Films with (100) faces: work function and surface energy

Work function and surface energy were calculated for 8 films with (100) faces with PBEsol in GPAW and are collected below.

```
crystal	crystal structure	film	work function (eV)	surface energy (J/m²)
Al2Cd(100)	Immm	10.1 Å	4.15	0.846
MgPb(100)	Pmma	10.7 Å	3.79	0.453
Fe3Co2Ni(100)	Cmmm	7.6 Å	4.89	2.629
Y3Au2(100)	P4/mbm	8.0 Å	3.49	1.310
W4Mo(100)	C2/m	6.4 Å	4.48	3.947
NiPtMo(100)	Imm2	4.0 Å	4.94	2.752
YMnO3(100)	Pnma	11.2 Å	3.92	1.099
Ba2Bi(100)	I4/mmm	5.2 Å	2.04	0.352
```

In most rows a higher surface energy goes with a larger work function. Y3Au2(100) vs Al2Cd(100): the surface energy of Y3Au2(100) is higher (1.310 J/m² vs 0.846 J/m²), its work function smaller (3.49 eV vs 4.15 eV). Contrary to the trend. NiPtMo(100) has the largest work function in the table, 4.94 eV. Ba2Bi(100) has the smallest, 2.04 eV.